## Table of outward shift of the neighbours and maximum shift of a host atom, point defects in crystals that contain titanium

The table below lists the outward shift of the neighbours and maximum shift of a host atom of 8 point defects in crystals that contain titanium, calculated with GFN1-xTB in tblite 0.8.0.

```
crystal    crystal structure                                                                defect  mean outward shift of neighbours (Å)  max. shift of a host atom (Å)
Ti                       hcp                                          Ti vacancy, cell of 35 atoms                                 −0.01                          0.013
TiC                rock salt                                           C vacancy, cell of 31 atoms                                  0.02                          0.025
Ti3CN2                I4/mmm                                           C vacancy, cell of 29 atoms                                 −0.03                          0.040
Ti4CN3                  Cmmm                             N vacancy (site 1 of 2), cell of 31 atoms                                 −0.04                          0.053
TiMoSe2S2              P-6m2                                    Se-on-S antisite, cell of 24 atoms                                  0.06                          0.060
Ti3WN4                 P-3m1                            N vacancy (next to 6 Ti), cell of 31 atoms                                 −0.01                          0.095
TiN                   I4/mmm  N vacancy, +3.6% biaxial strain in the (001) plane, cell of 31 atoms                                 −0.08                          0.102
TiS2                   Fd-3m                                           S vacancy, cell of 23 atoms                                  0.35                          0.385
```

The table does not suggest any clear connection between the maximum shift of a host atom and the outward shift of the neighbours. The largest outward shift of the neighbours in the table belongs to the S vacancy in TiS2, at 0.35 Å. The smallest belongs to the N vacancy in TiN, at −0.08 Å. Taking the 4 crystals that contain nitrogen as a group gives a mean outward shift of the neighbours of −0.04 Å, compared with 0.10 Å for the rest of the table.